## Table of density of states near the Fermi level and surface energy for films with (001) faces

Using GPAW with local orbitals with PBE, we calculated the density of states near the Fermi level and surface energy of 11 films with (001) faces. Here are the numbers.

| crystal | crystal structure | film | DOS within 0.2 eV of the Fermi level (states/eV per atom) | surface energy (J/m²) |
|---|---|---|---|---|
| InP(001) | rock salt | 11.1 Å | 0.524 | 0.34 |
| LiCoAs(001) | P4/nmm | 12.3 Å | 0.786 | 0.48 |
| ScP(001) | rock salt | 13.3 Å | 0.116 | 0.76 |
| CuAuSn2(001) | Pnnm | 6.5 Å | 0.711 | 0.86 |
| Ta2NbGe6(001) | C222 | 6.8 Å | 0.948 | 1.83 |
| HfC(001) | rock salt | 7.0 Å | 0.163 | 1.86 |
| HfSi(001) | Pnma | 7.9 Å | 0.751 | 2.32 |
| CoReP(001) | Pnma | 10.1 Å | 0.897 | 2.39 |
| Rh(001) | fcc | 11.5 Å | 1.543 | 2.42 |
| TiCoSi(001) | Pnma | 10.4 Å | 1.090 | 2.80 |
| Fe(001) | bcc | 12.7 Å | 1.181 | 3.17 |

The highest density of states near the Fermi level in the table belongs to Rh(001) (1.543 states/eV per atom), and the lowest to ScP(001) (0.116 states/eV per atom). There is a tendency for a higher surface energy to come with a higher density of states near the Fermi level, with some exceptions. The trend does not hold for HfC(001) and LiCoAs(001). The surface energy is 1.86 J/m² for HfC(001) and 0.48 J/m² for LiCoAs(001), while the density of states near the Fermi level is 0.163 states/eV per atom for HfC(001), which is lower than the 0.786 states/eV per atom of LiCoAs(001). The surface energy barely differs between CoReP(001) (2.39 J/m²) and Rh(001) (2.42 J/m²), yet the density of states near the Fermi level is 0.897 states/eV per atom for the first and 1.543 states/eV per atom for the second.